Below are the volume per atom, density of states near the Fermi level and density of 16 crystals that contain copper. All values come from r2SCAN calculations run in VASP 6.6.1.

```
crystal     structure  volume per atom (Å³)  DOS within 0.2 eV of the Fermi level (states/eV per atom)  density (g/cm³)
Ba3Cu            Cmmm                53.986                                                      1.369            3.657
Cu4SnAs4        P-43m                20.492                                                      0.486            6.056
NiCu2SnS4         I-4                19.038                                                      0.458            4.718
CsCu4S3        P4/mmm                18.855                                                      0.497            5.320
CuS            P6_3mc                17.224                                                      0.793            4.609
Cu2AsCl          P3m1                17.093                                                      0.406            5.767
CuPtW2           Pmm2                14.655                                                      0.483           17.742
Nb3Cu4         I4/mmm                14.624                                                      0.643            8.644
Al3Cu2Ag2        I4mm                14.547                                                      0.186            6.911
TlCuO2          P-4m2                14.315                                                      0.675            8.698
Al3CuRu          I4mm                13.520                                                      0.232            6.032
Ni3Cu3Sn2        R-3m                13.258                                                      0.395            9.459
TiNb2CoCu6       P4mm                13.184                                                      0.760            8.488
NiCu3Ru          I4mm                11.772                                                      0.938            9.885
Cu2PdPtO4        P2/m                11.076                                                      0.737            9.231
TiCuO2            R3m                10.111                                                      0.495            5.888
```

Sorting the crystals by density of states near the Fermi level reveals no clear pattern in the density.